# Crystals of space group Cmmm: mean nearest-neighbour distance and bulk modulus

Calculated quantities: mean nearest-neighbour distance and bulk modulus. Set: 9 crystals of space group Cmmm. Method: MACE-MPA-0. Program: MACE 0.3.16.

| crystal | mean nearest-neighbour distance (Å) | bulk modulus (GPa) |
|---|---|---|
| CuGe3Te4 | 2.903 | 49.8 |
| LaGa2Pd | 2.740 | 70.8 |
| La2AlGa3Ni2 | 2.640 | 75.3 |
| NbVS4 | 2.357 | 78.4 |
| CoPtRuSi6 | 2.390 | 149.8 |
| Fe4Co3Pd | 2.484 | 192.8 |
| HfSi2SnO8 | 1.848 | 232.6 |
| ZrHf2VN4 | 2.212 | 239.7 |
| Co3Ni2Ru5 | 2.591 | 260.8 |

The largest value of bulk modulus is found for Co3Ni2Ru5, the smallest for CuGe3Te4. The two values are 260.8 GPa and 49.8 GPa. On the whole, mean nearest-neighbour distance decreases as bulk modulus increases. Entries with a higher bulk modulus mostly show a smaller mean nearest-neighbour distance. The tendency does not hold for Co3Ni2Ru5 compared with NbVS4. Although the bulk modulus of Co3Ni2Ru5 is higher (260.8 GPa against 78.4 GPa), its mean nearest-neighbour distance, 2.591 Å, is larger than the 2.357 Å of NbVS4. Mean bulk modulus: 201.1 GPa for the 3 crystals that contain cobalt, 124.4 GPa for the remaining crystals.